## Computed surface energy and mean nearest-neighbour distance, films with (110) faces

This page collects surface energy and mean nearest-neighbour distance for 9 films with (110) faces. All values come from r2SCAN+D3(BJ) calculations in the unnamed plane-wave code.

| crystal | crystal structure | film | surface energy (J/m²) | mean nearest-neighbour distance (Å) |
|---|---|---|---|---|
| ZnCN2(110) | I-42d | 6.2 Å | 0.5 | 1.3882 |
| SiO2(110) | rutile | 8.9 Å | 1.8 | 1.7248 |
| Mg2V2O7(110) | C2/m | 5.0 Å | 0.8 | 1.7588 |
| ThGeO4(110) | I4_1/amd | 12.8 Å | 1.3 | 1.8531 |
| AuO(110) | P2_1/c | 14.0 Å | 1.4 | 2.0086 |
| SnO2(110) | rutile | 10.2 Å | 1.6 | 2.0150 |
| TaC(110) | rock salt | 4.7 Å | 4.1 | 2.1717 |
| TiSi2(110) | Fddd | 8.2 Å | 2.7 | 2.4870 |
| Hf2AlPt2Sb(110) | I-42d | 8.8 Å | 2.2 | 2.5985 |

- For surface energy, the values run between 0.5 J/m² for ZnCN2(110) and 4.1 J/m² for TaC(110).
- In most cases, a larger mean nearest-neighbour distance goes together with a higher surface energy.
- The tendency does not hold for ThGeO4(110) and SiO2(110). With 1.8531 Å against 1.7248 Å, ThGeO4(110) has the larger mean nearest-neighbour distance, yet its surface energy (1.3 J/m²) is lower than that of SiO2(110) (1.8 J/m²).
- A mean surface energy of 1.4 J/m² holds for the 5 crystals that contain oxygen, against 2.4 J/m² for the remaining ones.